Manganese-doped crystals that contain iron, distance to the site's neighbours and change in volume per atom

This table holds the calculated distance to the site's neighbours and change in volume per atom of 8 manganese-doped crystals that contain iron. The calculations were done in UPET at the PET-OMat-S level.

```
crystal    crystal structure                      defect  mean distance to neighbours (Å)  change in volume (%)
TaFe2               P6_3/mmc  Mn-doped, cell of 36 atoms                             2.79                 -0.81
Fe7Co                  Im-3m  Mn-doped, cell of 32 atoms                             2.45                 -0.60
ScTaFe2              Heusler  Mn-doped, cell of 32 atoms                             2.65                  0.01
ZrFe2            cubic Laves  Mn-doped, cell of 24 atoms                             2.50                  0.18
GaFe3             Cu3Au type  Mn-doped, cell of 32 atoms                             2.59                  0.20
Cr3Fe3Ir2              P-6m2  Mn-doped, cell of 24 atoms                             2.56                  0.29
FeCoB2                  Amm2  Mn-doped, cell of 24 atoms                             2.13                  0.36
KFe2As2               I4/mmm  Mn-doped, cell of 25 atoms                             2.40                  0.61
```

Looking at the distance to the site's neighbours column, the values range from 2.13 Å for Mn-doped FeCoB2 up to 2.79 Å for Mn-doped TaFe2. In most cases, the crystal with the larger change in volume per atom has the smaller distance to the site's neighbours. This does not hold for Mn-doped GaFe3 and Mn-doped Fe7Co. The change in volume per atom of Mn-doped GaFe3 is larger (0.20 % against -0.60 %), but its distance to the site's neighbours of 2.59 Å is larger than the 2.45 Å of Mn-doped Fe7Co.